**Minimum direct gaps across crystals of two elements**

Quantum ESPRESSO calculations at the LDA level gave the minimum direct gaps of the 12 crystals of two elements listed here. The structures were relaxed beforehand with HSE06+D3. No calculation enters the mean atomic mass, which follows from the formula.

| crystal | mean atomic mass (u) | minimum direct gap (eV) |
|---|---|---|
| HfSe2 (CdI2 type) | 112.14 | 1.3 |
| InSe (R3m) | 96.90 | 0.2 |
| Te2C (Pnma) | 89.07 | 1.2 |
| SnO (Cmce) | 67.35 | 1.7 |
| SnS2 (P6_3mc) | 60.94 | 1.5 |
| Se2C (Pnma) | 56.65 | 2.5 |
| MoS2 (R3m) | 53.36 | 1.8 |
| ZrS3 (P2_1/m) | 46.85 | 1.0 |
| CS2 (Pbcn) | 25.38 | 3.0 |
| SO2 (Aea2) | 21.35 | 3.5 |
| CF4 (C2/c) | 17.60 | 9.1 |
| CO2 (Pnma) | 14.67 | 6.4 |

Where the mean atomic mass is higher, the minimum direct gap is mostly smaller. Compare SnO and ZrS3: the mean atomic mass is 67.35 u against 46.85 u, the minimum direct gap 1.7 eV against 1.0 eV, so SnO combines a higher mean atomic mass with a minimum direct gap that is larger. The 5 crystals that contain carbon have a mean minimum direct gap of 4.4 eV, the others one of 1.6 eV.